**Minimum direct gap and effective hole mass of single layers**

Below are the minimum direct gap and effective hole mass of 6 single layers. The values come from LDA calculations done in FLEUR, not from measurement. All structures were first relaxed with PBE and then used as they were.

| crystal | minimum direct gap (eV) | hole mass (mₑ) |
|---|---|---|
| HfSeS | 1.49 | 0.20 |
| AuCl | 2.16 | 0.53 |
| AuI | 2.23 | 0.42 |
| AuBr | 1.99 | 0.51 |
| BiSbI6 | 2.38 | 2.51 |
| SnSeS | 1.23 | 0.35 |

Of all entries, BiSbI6 has the largest effective hole mass (2.51 mₑ), while HfSeS has the smallest (0.20 mₑ). As a rule, the minimum direct gap tends to be larger where the effective hole mass is larger. Against the tendency, the minimum direct gap of AuCl is smaller than that of AuI (2.16 eV against 2.23 eV), even though AuCl has the larger effective hole mass (0.53 mₑ against 0.42 mₑ).